**Calculated values of minimum direct gaps for crystals of space group R3m**

The table lists the minimum direct gaps of 6 crystals of space group R3m, calculated with LAK in VASP. All crystal structures had been relaxed with rVV10 before these calculations. Unlike the other columns, the mean atomic mass was derived from the chemical formula rather than from the calculations.

| crystal | mean atomic mass (u) | minimum direct gap (eV) |
|---|---|---|
| WSe2 | 113.93 | 1.653 |
| WS2 | 82.65 | 1.934 |
| MoS2 | 53.36 | 1.748 |
| WO2 | 71.95 | 1.695 |
| GeSb2Te4 | 118.08 | 0.245 |
| WTe2 | 146.35 | 1.143 |

Among these crystals, the minimum direct gap reached its maximum of 1.934 eV for WS2 and its minimum of 0.245 eV for GeSb2Te4. On the whole, the mean atomic mass and the minimum direct gap moved in opposite directions: crystals whose mean atomic mass was higher mostly had a smaller minimum direct gap. The trend was broken by WS2 and MoS2: although the mean atomic mass was higher for WS2 (82.65 u) than for MoS2 (53.36 u), the minimum direct gap of WS2 was larger, at 1.934 eV against 1.748 eV. In the series WO2 1.695 eV, WS2 1.934 eV, WSe2 1.653 eV, WTe2 1.143 eV, where only one element changed down a group, the minimum direct gap did not change monotonically.